Calculated ionisation energy and band gap of sheets that contain iodine

Calculations with r2SCAN+D3(BJ) in VASP 6.6.1 provided the ionisation energy and band gap of the 6 sheets that contain iodine in the table. All crystal structures were relaxed beforehand with PBE+D3(BJ).

| crystal | form | ionisation energy (eV) | band gap (eV) |
|---|---|---|---|
| CdGeI6 | 3 layers | 6.26 | 0.202 |
| NdIO | single layer | 6.51 | 1.638 |
| SnPb3I8 | single layer | 6.19 | 2.562 |
| BiSbI6 | single layer | 6.41 | 2.583 |
| PbI2 | single layer | 6.61 | 3.008 |
| MgI2 | 3 layers | 6.65 | 4.186 |

Crystals with a larger band gap tend to have a higher ionisation energy, although not without exception. Compared with CdGeI6, SnPb3I8 has a larger band gap (2.562 eV against 0.202 eV) and nevertheless a lower ionisation energy (6.19 eV against 6.26 eV). Of the crystals in the table, MgI2 has the highest ionisation energy (6.65 eV) and SnPb3I8 the lowest ionisation energy (6.19 eV).